This section turns to 12 point defects in crystals that contain oxygen, whose maximum atomic spin moment and maximum gap near the Fermi level were computed with PBE as implemented in VASP and are listed in the table that follows.

```
crystal,crystal structure,defect,max. spin moment of an atom (μB),max. gap near the Fermi level (eV)
Li2Mn3CdO8,R-3m,"Be-doped, cell of 28 atoms",2.741,0.79
V2MoO8,–,"Hf-doped, sheet, cell of 33 atoms",0.669,1.20
SnO2,P4_2/mnm,"N-doped, cell of 24 atoms",0.587,0.72
Mg2ZnCdO4,P4mm,"Cu-doped, cell of 32 atoms",0.530,0.23
Zr2HfTiO8,P-42m,6.25% N,0.479,1.89
BaSrTi2O6,Imm2,"Ti vacancy, cell of 29 atoms",0.391,2.27
TiO2,Pnnm,"12.5% H, −1.5% biaxial strain in the (100) plane",0.362,2.02
MgGeO3,C2/c,25% Li,0.347,2.34
SiO2,C222_1,25% Ga,0.273,4.69
MgZn3O4,Pm,"Mg vacancy, cell of 31 atoms",0.240,1.41
GeO2,P3_221,16.7% In,0.194,2.54
AlGaO3,R-3,25% Zn,0.117,3.10
```

Within this set, Be-doped Li2Mn3CdO8 has the largest maximum atomic spin moment, at 2.741 μB, whereas AlGaO3 with 25% Zn has the smallest maximum atomic spin moment, at 0.117 μB. Looking across the table, the maximum gap near the Fermi level is mostly smaller where the maximum atomic spin moment is larger, even if this does not hold for every pair of crystals. An exception can be seen in the Ti vacancy in BaSrTi2O6 compared with the Mg vacancy in MgZn3O4, since the Ti vacancy in BaSrTi2O6 has a larger maximum atomic spin moment (0.391 μB as opposed to 0.240 μB) but a larger maximum gap near the Fermi level (2.27 eV as opposed to 1.41 eV).